**Crystals that contain tantalum: mean nearest-neighbour distance and formation energy**

The table lists the mean nearest-neighbour distance and formation energy of 10 crystals that contain tantalum, calculated with PBEsol in VASP 6.6.1.

```
crystal,structure,mean nearest-neighbour distance (Å),formation energy (eV/atom)
TaPO5,C2/m,1.5928,-2.5345
NaLiTaNbO6,R3,1.9768,-2.6652
HfTaO4,P4/mmm,2.1502,-3.0117
Hf2Ta3N5,R-3m,2.2064,-1.4492
Sc3Ta3Al2N2,Amm2,2.2909,-0.8598
ZrHfTa2S8,P422,2.4189,-1.0081
Ti3TaSi4,Pm,2.4713,-0.7768
SrTaSe2,P-6m2,2.7147,-0.7134
TaW3,Fm-3m,2.7547,-0.0901
CaMg14Ta,P-6m2,3.0556,0.1264
```

The mean nearest-neighbour distance ranges from 1.5928 Å for TaPO5 to 3.0556 Å for CaMg14Ta. There is a general tendency for the formation energy to be higher where the mean nearest-neighbour distance is larger. The tendency does not hold for HfTaO4 and TaPO5. The mean nearest-neighbour distance of HfTaO4, 2.1502 Å, is larger than that of TaPO5, 1.5928 Å, but its formation energy, -3.0117 eV/atom, is lower than the -2.5345 eV/atom of TaPO5.

These calculations say nothing about whether each crystal can be made. Some of the crystals exist only on paper.